The table below lists the formation energy and minimum optical phonon frequency of 18 crystals that contain sulfur, all calculated with MACE-MPA-0 in MACE.

| crystal | structure | formation energy (eV/atom) | min. optical phonon at Γ (cm⁻¹) |
|---|---|---|---|
| NbS | NiAs type | -0.925 | 126.3 |
| LiYSO | P3m1 | -2.342 | 106.5 |
| ScRhS | half-Heusler | -0.899 | 78.7 |
| Hf3As2S3 | P-62m | -1.100 | 74.4 |
| Mg2ZnSe2S | I-4m2 | -1.120 | 67.2 |
| HfSnS4 | I-4 | -0.763 | 59.4 |
| HfSn3S8 | R-3m | -0.667 | 52.3 |
| Na3SeS2 | P4/mmm | -0.607 | 41.4 |
| AgSbS2 | R3m | -0.097 | 37.0 |
| MgPbSeS | P3m1 | -0.833 | 35.0 |
| MgHg3S4 | Pm | -0.450 | 23.1 |
| In4Se2SCl | Cm | -0.474 | -59.8 |
| CsAgH4SO5 | Cm | -1.258 | -100.6 |
| Zr4SO7 | Pmm2 | -3.152 | -115.6 |
| Cd3Ge3Te5S | Pmmm | -0.206 | -159.5 |
| La2TiPtS6 | Fm-3m | -1.150 | -165.5 |
| TiSnS2O2 | Cmmm | -1.385 | -255.3 |
| CaSiGe2S5 | Cm | -0.606 | -319.7 |

The values give no clear sign that the formation energy depends on the minimum optical phonon frequency here. The minimum optical phonon frequency ranges from -319.7 cm⁻¹ for CaSiGe2S5 up to 126.3 cm⁻¹ for NbS.

Any phonon frequency below zero in this table is an imaginary one, and it follows that the structure in question is not stable in its present form.